For each of 9 vanadium-doped crystals that contain carbon, the following table gives the distance to the site's neighbours, change in volume per atom and substitution energy as calculated with PBEsol in the unnamed code.

| crystal | crystal structure | defect | mean distance to neighbours (Å) | change in volume (%) | substitution energy (eV) |
|---|---|---|---|---|---|
| TiTaC | Imma | V-doped, cell of 24 atoms | 2.0502 | −1.273 | 0.5 |
| Zr3HfC4 | Pm-3m | V-doped, cell of 32 atoms | 2.2302 | −1.955 | 1.8 |
| Ta2GaC | P6_3/mmc | V-doped, cell of 32 atoms | 2.0648 | −0.904 | 0.1 |
| ZrTa2C3 | P-3m1 | V-doped, cell of 24 atoms | 2.2195 | −2.395 | 1.7 |
| Ti3W3C5 | Cm | V-doped, cell of 33 atoms | 2.0742 | −0.615 | 1.2 |
| Ta2Nb2C3 | R3m | V-doped, cell of 28 atoms | 2.0149 | −1.029 | 0.4 |
| TaNb3C4 | Pmm2 | V-doped, cell of 32 atoms | 2.1900 | −1.117 | 0.6 |
| SiC | R3m | V-doped, cell of 70 atoms | 1.9542 | 0.447 | 2.5 |
| TaNbC2 | C2/m | V-doped, cell of 32 atoms | 2.1803 | −1.040 | 0.5 |

- The smallest change in volume per atom is found for V-doped ZrTa2C3 (−2.395 %), the largest change in volume per atom for V-doped SiC (0.447 %).
- There is a general tendency for the distance to the site's neighbours to be smaller where the change in volume per atom is larger.
- An exception is V-doped Ti3W3C5: its change in volume per atom (−0.615 %) is larger than that of V-doped TiTaC (−1.273 %), yet its distance to the site's neighbours, 2.0742 Å, is larger than that of V-doped TiTaC (2.0502 Å).

Only neutral defects are considered here, and the atoms involved are exchanged with the pure elements.